For 6 crystals with the rutile structure that contain selenium, the density and lattice parameter c given below were computed with the unnamed plane-wave code at the PBEsol level.

```
crystal  density (g/cm³)   c (Å)
IrSe2              9.510  3.9012
TiSe2              5.211  3.4639
VSe2               5.919  3.2875
OsSe2              9.632  3.8642
RuSe2              7.244  3.8231
RhSe2              7.169  3.8758
```

Of all entries, OsSe2 shows the highest density, 9.632 g/cm³, whereas the density of TiSe2, 5.211 g/cm³, is the lowest. The density generally follows the lattice parameter c, being higher in crystals whose lattice parameter c is larger.

A counterexample is given by IrSe2 and OsSe2. With a lattice parameter c of 3.9012 Å, IrSe2 exceeds OsSe2 (3.8642 Å) in this respect, but its density, 9.510 g/cm³, is lower than the 9.632 g/cm³ found for OsSe2. The comparison of OsSe2 with RhSe2 is instructive: the lattice parameter c is practically equal (3.8642 Å versus 3.8758 Å), while the density differs clearly (9.632 g/cm³ versus 7.169 g/cm³).